## Transverse speed of sound, longitudinal speed of sound and density of crystals of space group Cm

Below are transverse speed of sound, longitudinal speed of sound and density of 7 crystals of space group Cm. All values were calculated with PBEsol in the unnamed plane-wave code.

```
crystal         transverse speed of sound (km/s)  longitudinal speed of sound (km/s)  density (g/cm³)
Y2ScInN4                                   4.085                                7.09            6.223
Zn3Al3SbAs2Se3                             2.635                                4.80            4.605
In7AsP6                                    2.533                                4.67            4.900
Al5Ga3Sb4As4                               2.596                                4.63            4.459
AlGaIn4As6                                 2.377                                4.33            5.306
Na2Mg2SbP                                  2.373                                4.08            2.457
In4Te5S                                    1.487                                2.62            5.530
```

Crystals with a higher longitudinal speed of sound mostly have a higher transverse speed of sound, with some exceptions. One exception: the longitudinal speed of sound of In7AsP6 is higher than that of Al5Ga3Sb4As4, 4.67 km/s against 4.63 km/s, yet its transverse speed of sound, 2.533 km/s, is lower than 2.596 km/s.